Formation energy, maximum atomic spin moment and volume per atom for a set of crystals of space group F-43m

This section collects formation energy, maximum atomic spin moment and volume per atom for 8 crystals of space group F-43m. The values are results of PBE+U calculations carried out with VASP. Only the mean atomic mass is not a calculated quantity here. It is fixed by the formula.

| crystal | formation energy (eV/atom) | max. spin moment of an atom (μB) | volume per atom (Å³) | mean atomic mass (u) |
|---|---|---|---|---|
| Mn4ZnAlO8 | −2.148 | 4.23 | 11.15 | 31 |
| VZnNi4O8 | −1.534 | 1.70 | 10.57 | 34 |
| CoNi5O8 | −1.116 | 3.04 | 10.08 | 34 |
| MnCu4F7 | −1.758 | 4.58 | 15.79 | 37 |
| Mn4CdFeO8 | −1.819 | 4.19 | 12.00 | 37 |
| MnCdFe4O8 | −1.727 | 4.51 | 11.90 | 37 |
| CdFeNi4O8 | −1.188 | 4.18 | 11.01 | 38 |
| Eu4CdIr | −0.291 | 6.81 | 32.69 | 152 |

When the crystals are compared pairwise, the one with the larger maximum atomic spin moment mostly has the larger volume per atom too. Against this trend, Mn4ZnAlO8 has a larger maximum atomic spin moment than Mn4CdFeO8 (4.23 μB versus 4.19 μB), and still the volume per atom of Mn4ZnAlO8 is smaller: 11.15 Å³ against 12.00 Å³. Among these crystals, Eu4CdIr has the largest maximum atomic spin moment (6.81 μB), while VZnNi4O8 has the smallest (1.70 μB). The 3 crystals that contain nickel have a mean maximum atomic spin moment of 2.97 μB, the others one of 4.86 μB.